### Computed Young's modulus and band gap for a set of crystals that contain sodium

For each of 13 crystals that contain sodium, we calculated the Young's modulus and band gap with PBEsol, using VASP, and the results are collected in the table below. As a rule, band gaps from PBEsol are smaller than measured band gaps.

```
crystal        structure  Young's modulus (GPa)  band gap (eV)
Na9Sb2P             Immm                   33.9            0.5
NaGe2          CdI2 type                   43.9            0.0
KNaBr2            P4/mmm                   24.1            3.9
Na4HCl3            Pm-3m                   38.6            4.1
BaNa2           P6_3/mmc                   14.8            0.0
Na2SrCdSb2        Pmc2_1                   39.2            0.2
NaCuS             P4/nmm                   73.7            0.4
KNa2As           Heusler                   36.0            0.5
NaLi5S3             Imm2                   59.5            3.3
CsRbNa2Be2F8          P3                   24.3            6.3
NaAs          P2_12_12_1                   25.8            0.6
NaSbTeSe            P2/m                   49.8            0.4
NaSnAs            P6_3mc                   43.9            0.2
```

The band gap and the Young's modulus seem to vary independently in this set of crystals, with no clear pattern linking them.